**Computed defect formation energy and maximum gap near the Fermi level for oxygen vacancies in crystals that contain oxygen**

This table holds defect formation energy and maximum gap near the Fermi level for 14 oxygen vacancies in crystals that contain oxygen, all calculated in Quantum ESPRESSO 7.5 at the PBEsol level.

| crystal | crystal structure | defect | defect formation energy (eV) | max. gap near the Fermi level (eV) |
|---|---|---|---|---|
| SnSiO4 | Cmmm | O vacancy (3-fold site), −1% biaxial strain in the (001) plane, cell of 23 atoms | 3.92 | 2.4 |
| MgGa2O4 | R3m | O vacancy (site 2 of 4), cell of 27 atoms | 5.33 | 1.2 |
| Sc2Si2O7 | C2/m | O vacancy (site 3 of 3), cell of 32 atoms | 5.96 | 2.5 |
| ZrTiPb2O6 | P4mm | O vacancy (next to 2 Ti), cell of 29 atoms | 4.67 | 1.1 |
| GeSnO4 | Pmn2_1 | O vacancy (next to 2 Ge and 1 Sn), cell of 23 atoms | 4.26 | 0.8 |
| Mg2ZnO3 | P-3m1 | O vacancy (next to 3 Mg and 3 Zn), cell of 23 atoms | 5.29 | 1.9 |
| P2O5 | Fdd2 | O vacancy (site 3 of 3), cell of 41 atoms | 1.54 | 4.2 |
| Zn2Al3GaO8 | Cm | O vacancy (site 7 of 8), cell of 27 atoms | 4.01 | 2.3 |
| Y2ScAlO6 | P-6m2 | O vacancy (next to 3 Sc), cell of 29 atoms | 6.35 | 1.6 |
| SiSn3O8 | R-3 | O vacancy (next to 3 Sn), cell of 23 atoms | 3.23 | 1.3 |
| Sc4SnO8 | C2/m | O vacancy (next to 1 Sc and 2 Sn), cell of 25 atoms | 4.60 | 1.7 |
| HfTi3O8 | Pm | O vacancy (site 6 of 8), cell of 23 atoms | 6.31 | 2.6 |
| Mg3ZnO4 | Pmm2 | O vacancy (site 2 of 4), +0.75% biaxial strain in the (010) plane, cell of 31 atoms | 5.06 | 1.6 |
| ScTaO4 | Cmmm | O vacancy (next to 1 Sc and 2 Ta), −1.6% biaxial strain in the (001) plane, cell of 23 atoms | 6.40 | 2.3 |

Defect formation energy and maximum gap near the Fermi level show no clear relation in this table. At the top of the maximum gap near the Fermi level range is the O vacancy in P2O5 with 4.2 eV. At the bottom is the O vacancy in GeSnO4 with 0.8 eV.

The defects are treated as neutral, with energies for atom exchange against the pure elements.